## Crystals that contain arsenic, minimum direct gaps from calculation

For 11 crystals that contain arsenic, minimum direct gaps were computed at the PBE level using GPAW and are summarized in the table. Structural relaxation was performed with PBEsol before the property calculations. The mean atomic mass column is obtained from composition alone, not from the calculations.

```
crystal               mean atomic mass (u)  minimum direct gap (eV)
Ga3AsP2 (P3m1)                          58                      1.3
KCdAs (P4/nmm)                          75                      0.3
AlIn3As2P2 (Pm)                         73                      0.6
Ga4SbAsP2 (Cm)                          67                      0.3
Al7SbAs2P4 (Cm)                         42                      0.7
AlInAsP (Cc)                            62                      1.3
PbAs2O6 (P-31m)                         50                      2.6
Ga4InAs5 (I-4)                          77                      0.3
CaAs2C (R-3m)                           50                      0.6
Al2Ga2SbAs3 (Amm2)                      67                      0.4
Sr2Mg3As2O2 (I4/mmm)                    48                      1.4
```

In most cases the minimum direct gap is smaller where the mean atomic mass is higher. For AlInAsP and CaAs2C the trend does not hold: AlInAsP has the higher mean atomic mass (62 u, 50 u for CaAs2C), and its minimum direct gap of 1.3 eV is larger than the 0.6 eV of CaAs2C. Another exception concerns PbAs2O6 and Al7SbAs2P4. Although PbAs2O6 has the higher mean atomic mass of the two (50 u against 42 u), the minimum direct gap of PbAs2O6 is larger (2.6 eV against 0.7 eV).